The following table collects density of states near the Fermi level, degree of spin polarisation near the Fermi level and maximum atomic spin moment for 9 crystals that contain platinum. These are calculated values, obtained with r2SCAN using VASP 6.6.1. Before these calculations, the structures had been relaxed with another method, PBE. The column with the mean atomic mass is not calculated. Its values follow from the formula of each crystal.

| crystal | structure | DOS within 0.2 eV of the Fermi level (states/eV per atom) | degree of spin polarisation (%) | mean atomic mass (u) | max. spin moment of an atom (μB) |
|---|---|---|---|---|---|
| MnPdPt2 | P4mm | 0.798 | 23 | 137.88 | 4.091 |
| MnPtSiGe | P2_1 | 0.420 | 24 | 87.68 | 2.605 |
| CoNi2Pt3Si3 | P3m1 | 0.411 | 25 | 93.98 | 2.108 |
| FePtB2 | Amm2 | 0.310 | 26 | 68.14 | 1.854 |
| Fe3Ni3Pt2 | Pmmm | 0.505 | 47 | 91.72 | 3.242 |
| MnFe4Ni3Pt2 | Pm | 0.630 | 53 | 84.46 | 3.750 |
| FePt | R-3m | 0.780 | 58 | 125.46 | 3.124 |
| Ni2Pt | P2_1/m | 0.847 | 64 | 104.16 | 0.951 |
| CoNiPt2 | Pmm2 | 0.912 | 68 | 126.95 | 2.154 |

The density of states near the Fermi level of CoNiPt2, 0.912 states/eV per atom, is the highest in the table, while that of FePtB2, 0.310 states/eV per atom, is the lowest. There is a tendency in the table for the mean atomic mass to be higher where the density of states near the Fermi level is higher. An exception is MnFe4Ni3Pt2. Its density of states near the Fermi level (0.630 states/eV per atom) is higher than that of CoNi2Pt3Si3 (0.411 states/eV per atom), while its mean atomic mass (84.46 u) is lower than that of CoNi2Pt3Si3 (93.98 u).